## Computed net spin moment per atom, formation energy and volume per atom of crystals that contain bromine

The table below lists 6 crystals that contain bromine together with their net spin moment per atom, formation energy and volume per atom, all of which were calculated with PBE+D3(BJ) in VASP 6.6.1.

| crystal | structure | net moment per atom (μB) | formation energy (eV/atom) | volume per atom (Å³) |
|---|---|---|---|---|
| VTeBrCl | Imm2 | 0.444 | -0.71 | 24.80 |
| RuSbBr6 | P-31m | 0.116 | -0.61 | 30.79 |
| GdYBr6 | C2 | 0.875 | -2.13 | 34.77 |
| TiIrBr6 | C2/c | 0.125 | -0.95 | 26.47 |
| VBrO | Pmmn | 0.667 | -1.70 | 17.71 |
| InCuBr4 | P3m1 | 0.091 | -0.61 | 25.89 |

If we order the crystals by formation energy, we see that those with a higher formation energy mostly have a smaller net spin moment per atom, though not in every case. VTeBrCl and TiIrBr6 run against this tendency. VTeBrCl has the higher formation energy (-0.71 eV/atom against -0.95 eV/atom), while its net spin moment per atom of 0.444 μB is larger than the 0.125 μB of TiIrBr6.